Calculated formation energy, band gap and density for 13 crystals that contain magnesium follow. Method: PBEsol, program: VASP 6.6.1.

```
crystal,structure,formation energy (eV/atom),band gap (eV),density (g/cm³)
MgAuPd6,P4/mmm,-0.2601,0.00,11.907
MgHg2Te2S,Imm2,-0.4348,0.00,6.471
MgSnPbS3,I4mm,-0.7712,0.48,5.394
MgZn5Te6,Pmm2,-0.4597,1.34,5.363
Mg2TeSe,R-3m,-1.0158,0.46,4.618
MgZn6HgS8,P3m1,-0.7900,1.09,4.458
MgAl4SnO8,C2/m,-2.5095,0.48,4.261
Mg5Hg,P2/m,-0.1067,0.00,4.105
TmMg3,Cu3Au type,-0.0239,0.00,3.963
MgSiO3,P2_1/c,-2.9202,4.67,3.197
MgZnCl4,Pc,-1.4837,4.59,2.379
Mg3Al5,P2/m,0.0194,0.00,2.365
Mg14AlGa,Amm2,-0.0081,0.00,2.110
```

A larger band gap generally goes with a lower formation energy, though not in every case. MgZn5Te6 and Mg2TeSe go against this tendency. MgZn5Te6 has the larger band gap (1.34 eV against 0.46 eV), yet its formation energy is higher: -0.4597 eV/atom against -1.0158 eV/atom. With band gap of 4.67 eV and 4.59 eV, MgSiO3 and MgZnCl4 are near twins in that respect. In formation energy they differ: -2.9202 eV/atom and -1.4837 eV/atom.